# Calculated distance to the site's neighbours, maximum gap near the Fermi level and change in volume per atom of point defects in crystals that contain sulfur

The table below lists the distance to the site's neighbours, maximum gap near the Fermi level and change in volume per atom of 12 point defects in crystals that contain sulfur, calculated with PBEsol in VASP.

| crystal | crystal structure | defect | mean distance to neighbours (Å) | max. gap near the Fermi level (eV) | change in volume (%) |
|---|---|---|---|---|---|
| BaS | rock salt | 6.25% La | 2.9575 | 1.9 | −2.0 |
| CsKSI3Br3 | R3m | Rb-doped, cell of 36 atoms | 3.7859 | 0.6 | −0.8 |
| Na2Cd3S4 | P-43m | Mg-doped, cell of 36 atoms | 2.4880 | 1.3 | −0.3 |
| Ga2HgS4 | I-4 | 25% Si, +1% biaxial strain in the (001) plane | 2.1450 | 1.6 | −0.2 |
| VAg3Se3S | R3m | P-doped, cell of 32 atoms | 2.3556 | 0.5 | −0.2 |
| Zn5TeS4 | R3m | P-doped, cell of 30 atoms | 2.2815 | 0.8 | −0.1 |
| Cu2ZnSnS4 | I-4 | Li-doped, cell of 32 atoms | 2.3595 | 0.3 | −0.1 |
| ZnS | P6_3mc | 4.17% P | 2.2985 | 1.8 | 0.1 |
| SrB4S7 | Pmn2_1 | 3.57% As | 2.0798 | 1.1 | 0.6 |
| Li3NbS4 | P-43m | 6.25% As | 2.6752 | 1.9 | 0.8 |
| BaS2 | C2/c | Te-doped, cell of 24 atoms | 2.4626 | 1.2 | 2.5 |
| NbCu3S4 | P-43m | Pb-doped, cell of 32 atoms | 2.9267 | 0.9 | 3.2 |

Sorting the entries by distance to the site's neighbours gives no recognizable pattern in the change in volume per atom.